## Calculated elastic constant C12 and elastic constant C33 of crystals of space group P4/mmm

Calculations with LDA in GPAW 26.7.0 were made for 12 crystals of space group P4/mmm, and the elastic constant C12 and elastic constant C33 obtained from them are listed below.

| crystal | C12 (GPa) | C33 (GPa) |
|---|---|---|
| Ta3Nb | 175.5 | 297 |
| Ga2NiRu | 179.8 | 340 |
| YScN2 | 106.9 | 413 |
| NbRhIr2 | 223.3 | 539 |
| TaNbC2 | 263.4 | 846 |
| Ca2ZrPbO6 | 151.6 | 320 |
| NbMo3 | 227.9 | 478 |
| Sr2ZrPbO6 | 135.1 | 313 |
| ZrHfGe2 | 150.7 | 316 |
| Sn2SeS | 69.9 | 160 |
| HfTaC2 | 215.3 | 721 |
| Ba2ZrPbO6 | 113.5 | 297 |

Of all the crystals listed, TaNbC2 had the highest elastic constant C33 and Sn2SeS the lowest. In most cases, a crystal with a higher elastic constant C12 than another also had a higher elastic constant C33. An exception was found in Ta3Nb and YScN2. Although the elastic constant C12 was higher for Ta3Nb (175.5 GPa) than for YScN2 (106.9 GPa), the elastic constant C33 of Ta3Nb was lower: 297 GPa against 413 GPa. The elastic constant C33 decreased step by step along the series Ca2ZrPbO6 320 GPa, Sr2ZrPbO6 313 GPa, Ba2ZrPbO6 297 GPa, in which one element moved down its group and nothing else changed. The 3 crystals that contain tantalum had a mean elastic constant C33 of 621 GPa, the others one of 353 GPa.